Crystals of space group P-1: lattice parameter b, band gap and mean nearest-neighbour distance

The table below lists the lattice parameter b, band gap and mean nearest-neighbour distance of 6 crystals of space group P-1, calculated with rVV10 in Quantum ESPRESSO. No calculation was needed for the mean atomic mass, which is given by the formula.

```
crystal           b (Å)  band gap (eV)  mean nearest-neighbour distance (Å)  mean atomic mass (u)
PH13C16O2         8.947            1.1                                 1.20                  8.38
H5C4SNO4          7.314            3.4                                 1.22                 10.88
PH5C4SO4          7.515            2.6                                 1.27                 12.01
SnH22C16Br6N2F2   8.109            1.7                                 1.34                 17.93
PH20C20S12O4F6    8.899            0.0                                 1.34                 13.56
SnAs2H22C16Br6F2  8.963            1.6                                 1.40                 20.41
```

In most cases, the crystal with the larger band gap has the smaller lattice parameter b. An example that does not fit is SnAs2H22C16Br6F2, whose band gap (1.6 eV) is larger than that of PH20C20S12O4F6 (0.0 eV), although its lattice parameter b (8.963 Å) is larger than that of PH20C20S12O4F6 (8.899 Å). The largest lattice parameter b belongs to SnAs2H22C16Br6F2, at 8.963 Å. The smallest belongs to H5C4SNO4, at 7.314 Å. The calculations do not establish that all of these crystals can be made, and a few of them exist only on paper.